The table lists the band gap, density and mean nearest-neighbour distance of 8 crystals of three elements, calculated with PBEsol in SIESTA 5.4.2.

```
crystal	band gap (eV)	density (g/cm³)	mean nearest-neighbour distance (Å)
MgFeO3 (R-3)	0.0	4.49	1.90
ZrTiH2 (Pmmm)	0.0	5.22	1.91
CrWB2 (Amm2)	0.0	11.49	2.03
Al3P2N (Pm)	0.4	2.61	2.10
Li3VS4 (P-43m)	1.9	1.61	2.27
GePb5C4 (R3m)	0.0	8.97	2.36
GaAl3As4 (R3m)	1.2	4.01	2.47
K2NaP (P6_3mc)	0.3	1.76	3.03
```

A larger band gap mostly goes with a lower density in this table. One case against the trend: for GaAl3As4 the band gap is 1.2 eV and the density is 4.01 g/cm³, for K2NaP the band gap is 0.3 eV and the density is 1.76 g/cm³. The larger band gap here comes with the higher density.